### Crystals of space group R-3m that contain carbon: volume per atom, shear modulus, density and elastic constant C12

The following table holds calculated volume per atom, shear modulus, density and elastic constant C12 for 8 crystals of space group R-3m that contain carbon. We run all calculations with PET-MAD-S 1.6 in UPET.

```
crystal	volume per atom (Å³)	shear modulus (GPa)	density (g/cm³)	C12 (GPa)
Hf2Mo3C5	11.1	147.3	10.578	188
TiNb4C2N3	10.8	115.5	7.443	160
ZrNb4C2N3	11.4	122.8	7.732	157
HfNb4C2N3	11.2	122.0	9.110	154
Ti2Ta3V2C7	10.2	160.1	9.557	117
Zr2Hf2AsC3	14.4	130.8	9.343	84
ZnCdC2N4	11.8	30.0	4.533	78
In2CS	16.8	57.8	6.760	57
```

For elastic constant C12, the values run between 57 GPa for In2CS and 188 GPa for Hf2Mo3C5. Crystals with a larger volume per atom mostly have a lower elastic constant C12. Compare Hf2Mo3C5 with Ti2Ta3V2C7: Hf2Mo3C5 has the larger volume per atom, 11.1 Å³ against 10.2 Å³, while its elastic constant C12 of 188 GPa is higher than the 117 GPa of Ti2Ta3V2C7.